Calculated Fermi velocity and density of states near the Fermi level for crystals of space group F-43m

For 12 crystals of space group F-43m, the Fermi velocity and density of states near the Fermi level were calculated with WC using FLEUR MaX-R8.1, and the results are collected in the table. The crystal structures had been relaxed beforehand with PBE. The mean atomic mass was taken from the chemical formula and was not calculated.

| crystal | mean atomic mass (u) | mean Fermi velocity (×10⁵ m/s) | DOS within 0.2 eV of the Fermi level (states/eV per atom) |
|---|---|---|---|
| FeCoNi2 | 58.0 | 2.171 | 1.14 |
| MnCoCuPb | 96.2 | 3.444 | 0.88 |
| CoRe2Si | 114.9 | 2.930 | 0.67 |
| AuHg2Bi | 201.8 | 7.667 | 0.55 |
| CoW2Si | 113.7 | 3.513 | 0.54 |
| InNiCuAg | 86.2 | 7.951 | 0.45 |
| NiCuAgSn | 87.2 | 7.921 | 0.42 |
| Li2GaPt | 69.7 | 8.446 | 0.35 |
| NiCuAgBi | 109.8 | 6.018 | 0.34 |
| GaAg2Pt | 120.1 | 10.111 | 0.34 |
| Zn2GaPt | 98.9 | 8.481 | 0.31 |
| Mg2GaPt | 78.4 | 10.022 | 0.27 |

A higher Fermi velocity tended to go with a lower density of states near the Fermi level in this set. Comparing InNiCuAg with NiCuAgBi went against the tendency: the Fermi velocity of InNiCuAg was higher (7.951 ×10⁵ m/s against 6.018 ×10⁵ m/s), yet its density of states near the Fermi level was higher (0.45 states/eV per atom against 0.34 states/eV per atom).

Of the crystals in the table, GaAg2Pt had the highest Fermi velocity, at 10.111 ×10⁵ m/s, and FeCoNi2 the lowest Fermi velocity, at 2.171 ×10⁵ m/s. We compared the 4 crystals that contain cobalt with the rest: their mean Fermi velocity was 3.014 ×10⁵ m/s, compared with 8.327 ×10⁵ m/s for the others.